Below are 10 crystals that contain titanium. Their Young's modulus and formation energy come from calculations with PBEsol, run in GPAW. Keep in mind that the mean atomic mass is fixed by the formula. It is not an outcome of the calculations.

| crystal | structure | Young's modulus (GPa) | formation energy (eV/atom) | mean atomic mass (u) |
|---|---|---|---|---|
| Ca2ZrTiO6 | P4mm | 122.7 | -3.221 | 32 |
| MgTiNi2Bi2 | R3m | 135.5 | -0.320 | 101 |
| TiAl | P4/mmm | 181.7 | -0.411 | 37 |
| ZrTi3Ni4Sn4 | P-43m | 192.7 | -0.630 | 79 |
| Ti3Cu | Pm-3n | 154.7 | -0.076 | 52 |
| PbTiO3 | P4mm | 115.2 | -2.364 | 61 |
| Li2TiAl | Heusler | 114.4 | 0.102 | 22 |
| ZrTiSi2N4O2 | P1 | 127.9 | -1.769 | 28 |
| TiNb | CsCl type | 26.4 | 0.075 | 70 |
| TiNi3 | Cu3Au type | 281.8 | -0.498 | 56 |

The Young's modulus is highest for TiNi3 (281.8 GPa) and lowest for TiNb (26.4 GPa). Knowing the mean atomic mass of a crystal here tells us little about its Young's modulus. The two are not clearly related. For the Young's modulus, a mean of 203.3 GPa holds for the 3 crystals that contain nickel, and a mean of 120.4 GPa for the others.